**Calculated band gap, electronic permittivity, volume per atom and formation energy of crystals that contain gallium**

We computed the band gap, electronic permittivity, volume per atom and formation energy of 12 crystals that contain gallium at the PBEsol level in Quantum ESPRESSO, and the table gathers the values.

| crystal | band gap (eV) | electronic relative permittivity | volume per atom (Å³) | formation energy (eV/atom) |
|---|---|---|---|---|
| GaHO2 (Pnma) | 3.610 | 3.81 | 8.1 | -1.6686 |
| Al2GaB3N6 (P31m) | 3.837 | 5.13 | 8.3 | -0.9000 |
| GaBN2 (R3m) | 2.768 | 5.47 | 8.6 | -0.6025 |
| GaAl3N4 (P3m1) | 3.278 | 4.86 | 10.7 | -1.2706 |
| Al2GaN3 (P3m1) | 2.933 | 5.00 | 10.8 | -1.1807 |
| AlGa2N3 (P6_3mc) | 2.500 | 5.38 | 11.1 | -0.8992 |
| MgGa2GeN4 (I-4) | 1.970 | 5.64 | 11.5 | -0.6316 |
| YGaN2 (I-42d) | 2.366 | 7.37 | 13.0 | -1.0023 |
| Ga2CdS4 (spinel) | 1.412 | 7.96 | 19.8 | -0.6256 |
| GaP (zinc blende) | 1.453 | 10.64 | 20.1 | -0.4078 |
| Ga4AsP3 (P-4m2) | 1.295 | 11.37 | 20.7 | -0.3754 |
| AlGa2InP4 (P-4m2) | 1.335 | 10.25 | 21.4 | -0.3810 |

As a rule, though not a strict one, the electronic permittivity decreases as the band gap increases. One departure concerns Al2GaB3N6 and GaAl3N4. With 3.837 eV, Al2GaB3N6 has a larger band gap than GaAl3N4 with 3.278 eV, but its electronic permittivity is higher: 5.13 compared with 4.86. Splitting the table, we find a mean electronic permittivity of 10.75 for the 3 crystals that contain phosphorus and of 5.62 for all others. These results say nothing about whether every crystal here can be made. Some are known only from calculations.